Computed volume per atom, band gap and density in crystals with the zinc-blende structure

This table gives calculated values of the volume per atom, band gap and density for 9 crystals with the zinc-blende structure. The calculations used r2SCAN as implemented in the unnamed code.

| crystal | volume per atom (Å³) | band gap (eV) | density (g/cm³) |
|---|---|---|---|
| TiB | 15.2 | 0.00 | 3.21 |
| MnAs | 23.4 | 0.00 | 4.61 |
| TiSi | 24.3 | 0.34 | 2.60 |
| HgP | 24.7 | 0.00 | 7.79 |
| VSb | 29.9 | 0.00 | 4.79 |
| TaSb | 30.5 | 0.00 | 8.24 |
| NbSb | 30.8 | 0.00 | 5.79 |
| BiSb | 44.6 | 0.00 | 6.16 |
| RbBr | 57.9 | 4.65 | 2.37 |

Crystals with a larger band gap tend to have a lower density. Of the crystals in the table, TaSb has the highest density at 8.24 g/cm³, and RbBr has the lowest, at 2.37 g/cm³.